Below are 14 crystals of space group Pmm2. For each, the bulk modulus, mean nearest-neighbour distance, longitudinal speed of sound and Young's modulus were calculated with MACE-MPA-0+D3(BJ), using MACE.

| crystal | bulk modulus (GPa) | mean nearest-neighbour distance (Å) | longitudinal speed of sound (km/s) | Young's modulus (GPa) |
|---|---|---|---|---|
| BaSrZrTiO6 | 136.0 | 2.1186 | 6.594 | 197 |
| TaNb3Sb4 | 168.1 | 2.7785 | 5.327 | 195 |
| SrSn2PbO6 | 128.4 | 2.1612 | 5.534 | 193 |
| BaZr2PbO6 | 146.5 | 2.2075 | 5.909 | 181 |
| Zn2Cd2GeSnO8 | 140.1 | 2.0051 | 5.665 | 130 |
| Zn2Cd2GePbO8 | 131.7 | 2.0199 | 5.135 | 110 |
| Al4As3P | 92.5 | 2.4090 | 6.427 | 97 |
| CaZn3O4 | 110.9 | 2.0208 | 5.570 | 73 |
| Ga2In2Sb3As | 50.0 | 2.6260 | 3.736 | 55 |
| SrHgPBr | 31.1 | 2.7631 | 3.093 | 40 |
| Al2In2Bi3P | 49.3 | 2.6068 | 3.291 | 39 |
| ZnCdHg2Te4 | 42.4 | 2.7430 | 2.994 | 37 |
| Cd8Te6SeS | 41.9 | 2.7153 | 3.204 | 32 |
| Hg8Te6SeS | 37.6 | 2.7248 | 2.629 | 32 |

Among these crystals, the mean nearest-neighbour distance of TaNb3Sb4 is largest, namely 2.7785 Å. That of Zn2Cd2GeSnO8 is smallest, namely 2.0051 Å. Crystals with a higher longitudinal speed of sound tend to have a smaller mean nearest-neighbour distance. The rule is not strict. Not every pair follows this. Al4As3P has a longitudinal speed of sound of 6.427 km/s, and Zn2Cd2GePbO8 one of 5.135 km/s. The mean nearest-neighbour distance of Al4As3P is larger, however, at 2.4090 Å compared with 2.0199 Å. The same holds for TaNb3Sb4 and Cd8Te6SeS. The longitudinal speed of sound of TaNb3Sb4 is 5.327 km/s, and that of Cd8Te6SeS is 3.204 km/s. Thus TaNb3Sb4 has the higher longitudinal speed of sound. Its mean nearest-neighbour distance of 2.7785 Å is nevertheless larger than the 2.7153 Å of Cd8Te6SeS.